Substitution energy, gap between filled and empty levels and distance to the site's neighbours in point defects in crystals that contain aluminium

For 6 point defects in crystals that contain aluminium, substitution energy, gap between filled and empty levels and distance to the site's neighbours were calculated with HSE06, using VASP. The table gives the results.

| crystal | crystal structure | defect | substitution energy (eV) | gap between filled and empty levels (eV) | mean distance to neighbours (Å) |
|---|---|---|---|---|---|
| Al2O3 | R-3c | Cu-doped, cell of 40 atoms | 7.5 | 3.082 | 1.9663 |
| AlF3 | R-3c | Cl-doped, cell of 32 atoms | 4.1 | 7.992 | 2.1819 |
| Al6C3N2 | R-3m | P-doped, cell of 44 atoms | 1.5 | 0.000 | 2.1867 |
| AlInAs2 | P3m1 | Mg-doped, cell of 36 atoms | 0.7 | 0.000 | 2.5991 |
| AlAs | zinc blende | Bi-doped, cell of 54 atoms | 1.7 | 2.007 | 2.6369 |
| AlCdAsSe | R3m | Hg-doped, cell of 28 atoms | 2.6 | 0.000 | 2.6645 |

Crystals with a larger gap between filled and empty levels mostly have a higher substitution energy as well. Cl-doped AlF3 and Cu-doped Al2O3 go against this. Cl-doped AlF3 has the larger gap between filled and empty levels (7.992 eV against 3.082 eV), yet its substitution energy is lower: 4.1 eV against 7.5 eV. Averaged over the 3 crystals that contain arsenic, the substitution energy comes to 1.7 eV. Over the others it comes to 4.4 eV. The substitution energy ranges from 0.7 eV for Mg-doped AlInAs2 to 7.5 eV for Cu-doped Al2O3.